## Computed density of states near the Fermi level, maximum atomic spin moment and degree of spin polarisation near the Fermi level in crystals that contain gadolinium

The table lists the density of states near the Fermi level, maximum atomic spin moment and degree of spin polarisation near the Fermi level of 6 crystals that contain gadolinium, calculated with PBEsol+U in ABINIT. The geometries come from an earlier relaxation with PBEsol. The mean atomic mass requires no calculation beyond the formula, so it is not a computed result.

```
crystal            mean atomic mass (u)  DOS within 0.2 eV of the Fermi level (states/eV per atom)  max. spin moment of an atom (μB)  degree of spin polarisation (%)
GdCd (CsCl type)                 134.83                                                      1.746                             7.243                             69.9
GdN (rock salt)                   85.63                                                      0.045                             7.029                             89.8
GdAg (CsCl type)                 132.56                                                      0.974                             7.197                             27.9
LiGdAg2 (P4/mmm)                  94.98                                                      0.567                             7.215                             14.7
GdRu2Si2 (I4/mmm)                 83.11                                                      0.503                             7.071                              6.8
GdOs2Si2 (I4/mmm)                118.78                                                      0.557                             7.064                              8.4
```

- The density of states near the Fermi level ranges from 0.045 states/eV per atom for GdN to 1.746 states/eV per atom for GdCd.
- Crystals with a higher density of states near the Fermi level tend to have a higher mean atomic mass as well.
- One counterexample is LiGdAg2, whose density of states near the Fermi level of 0.567 states/eV per atom is higher than that of GdOs2Si2 (0.557 states/eV per atom), although its mean atomic mass, 94.98 u, is lower than the 118.78 u of GdOs2Si2.
- LiGdAg2 and GdOs2Si2 have nearly the same density of states near the Fermi level (0.567 states/eV per atom and 0.557 states/eV per atom) but clearly different values of the mean atomic mass: 94.98 u and 118.78 u.